Data set of crystals with the rock-salt structure: band gap, lattice parameter a and density

For 12 crystals with the rock-salt structure we calculated the band gap, lattice parameter a and density with PBE+D3(BJ), using ABINIT, and collected the results in the table below. The mean atomic mass is included for reference. It follows from the formula and involves no calculation of the crystal.

```
crystal  mean atomic mass (u)  band gap (eV)   a (Å)  density (g/cm³)
MgSe                    51.64          1.839  5.4259              4.3
InSe                    96.90          0.000  5.8371              6.5
CdS                     72.23          0.239  5.4225              6.0
KBr                     59.50          4.479  6.5642              2.8
MgO                     20.15          4.811  4.2066              3.6
BaTe                   132.47          1.573  6.9649              5.2
CaS                     36.07          2.273  5.6311              2.7
GaS                     50.89          0.000  5.2001              4.8
MgTe                    75.95          0.419  5.8778              5.0
SrSe                    83.30          2.166  6.2064              4.6
ZnO                     40.69          0.855  4.2913              6.8
RbF                     52.23          5.595  5.6908              3.8
```

BaTe has the largest lattice parameter a in the table, at 6.9649 Å. The smallest lattice parameter a belongs to MgO, at 4.2066 Å. Across the table, a larger lattice parameter a tends to go with a higher mean atomic mass. KBr and InSe are an example where the tendency fails: the lattice parameter a of KBr is larger (6.5642 Å against 5.8371 Å), and still its mean atomic mass, 59.50 u, is lower than the 96.90 u found for InSe.